Computed band gap, ionisation energy, surface energy and electron affinity for a set of films that contain silicon

Listed below are 9 films that contain silicon with their band gap, ionisation energy, surface energy and electron affinity, calculated in the unnamed code at the r2SCAN level.

| crystal | crystal structure | film | band gap (eV) | ionisation energy (eV) | surface energy (J/m²) | electron affinity (eV) |
|---|---|---|---|---|---|---|
| SiC2(11-20) | P3m1 | 8.8 Å | 0.145 | 4.99 | 2.32 | 4.848 |
| Mg4SiGe(101) | P4/mmm | 7.2 Å | 0.920 | 3.45 | 0.66 | 2.526 |
| MgSiP2(110) | I-42d | 12.2 Å | 1.401 | 5.64 | 0.90 | 4.234 |
| AlSiP3(001) | Pnma | 6.1 Å | 1.424 | 5.34 | 0.48 | 3.913 |
| Si3N4(0001) | P6_3/m | 4.4 Å | 1.681 | 5.99 | 3.18 | 4.311 |
| Si2CN4(010) | P2_1/m | 5.5 Å | 2.878 | 6.23 | 0.99 | 3.351 |
| SiGeN2O(100) | P2_1 | 19.1 Å | 3.657 | 7.00 | 1.83 | 3.342 |
| Y2Si2O7(110) | C2/m | 16.3 Å | 4.869 | 6.55 | 1.13 | 1.677 |
| K2SiF6(110) | Fm-3m | 8.6 Å | 7.857 | 8.74 | 0.23 | 0.885 |

As a tendency, the crystals with the larger band gaps have the smaller electron affinities. The tendency does not hold for Si3N4(0001) compared with Mg4SiGe(101). Although the band gap of Si3N4(0001) is larger, at 1.681 eV against 0.920 eV, its electron affinity of 4.311 eV is larger than the 2.526 eV of Mg4SiGe(101). The electron affinity is largest for SiC2(11-20), at 4.848 eV, and smallest for K2SiF6(110), at 0.885 eV.